The table below lists the mean nearest-neighbour distance and surface energy of 10 films with (311) faces, all calculated with PET-OMat-S in UPET.

```
crystal     crystal structure    film  mean nearest-neighbour distance (Å)  surface energy (J/m²)
V(311)                    bcc   6.8 Å                                2.409                    2.6
MnNi3(311)         Cu3Au type   6.3 Å                                2.420                    2.5
Ni(311)                   fcc  11.5 Å                                2.429                    2.5
GaFe3(311)         Cu3Au type   4.3 Å                                2.430                    2.0
Co(311)                   fcc  13.8 Å                                2.439                    2.6
Mo(311)                   bcc   4.7 Å                                2.446                    2.9
Fe3Pt(311)         Cu3Au type   4.4 Å                                2.501                    2.2
Mg2Si(311)       antifluorite  11.4 Å                                2.636                    1.1
Mg2Ge(311)       antifluorite  17.3 Å                                2.694                    1.0
Au(311)                   fcc   3.7 Å                                2.804                    0.9
```

The mean nearest-neighbour distance ranges from 2.409 Å for V(311) to 2.804 Å for Au(311). Compare the surface energy with the mean nearest-neighbour distance: where the first is higher, the second is usually smaller. Mo(311) and MnNi3(311) go against this. The surface energy is higher for Mo(311) (2.9 J/m²) than for MnNi3(311) (2.5 J/m²), whereas the mean nearest-neighbour distance of Mo(311), 2.446 Å, is larger than that of MnNi3(311), 2.420 Å. Co(311) and Ni(311) likewise do not follow the pattern, because Co(311) combines the higher surface energy (2.6 J/m² versus 2.5 J/m²) with a mean nearest-neighbour distance that is larger (2.439 Å versus 2.429 Å).